# How films that contain oxygen compare in minimum direct gap, electron affinity and ionisation energy

Using PBE as implemented in Quantum ESPRESSO, we computed the minimum direct gap, electron affinity and ionisation energy of 13 films that contain oxygen, and the table shows them side by side. All geometries had first been relaxed with r2SCAN, a different method from the one used here.

| crystal | crystal structure | film | minimum direct gap (eV) | electron affinity (eV) | ionisation energy (eV) |
|---|---|---|---|---|---|
| In2O3(100) | C2/m | 11.6 Å | 0.8 | 5.52 | 6.30 |
| Nb2O5(110) | C2/m | 11.0 Å | 2.5 | 4.24 | 6.64 |
| ZrSeO(100) | P4/nmm | 3.6 Å | 1.6 | 4.34 | 5.63 |
| ZrSiGe2O8(010) | Cmmm | 9.6 Å | 1.9 | 4.88 | 6.81 |
| Cs2O(11-20) | R-3m | 4.1 Å | 0.8 | 1.30 | 2.06 |
| NaLaO2(11-20) | R-3m | 7.2 Å | 2.5 | 1.33 | 3.71 |
| LaCuO2(11-20) | R-3m | 7.6 Å | 2.1 | 1.53 | 3.58 |
| SiO2(100) | P4_12_12 | 10.1 Å | 2.5 | 4.22 | 6.74 |
| Sr2PdO3(001) | Immm | 6.4 Å | 0.4 | 2.56 | 2.82 |
| MgZnO2(11-20) | P-6m2 | 7.0 Å | 2.4 | 3.38 | 4.76 |
| ZrO2(010) | P2_1/c | 7.8 Å | 2.0 | 1.66 | 3.68 |
| HfSnO4(110) | I4_1md | 9.6 Å | 2.5 | 5.35 | 7.81 |
| Y2O3(010) | Pccn | 6.1 Å | 2.8 | 2.92 | 5.67 |

As a rule, though not without exceptions, the ionisation energy is higher where the electron affinity is larger. The rule does not hold for every pair. Sr2PdO3(001) has a larger electron affinity than NaLaO2(11-20) (2.56 eV against 1.33 eV), yet a lower ionisation energy (2.82 eV against 3.71 eV). Of all the crystals listed, In2O3(100) has the largest electron affinity (5.52 eV) and Cs2O(11-20) the smallest electron affinity (1.30 eV).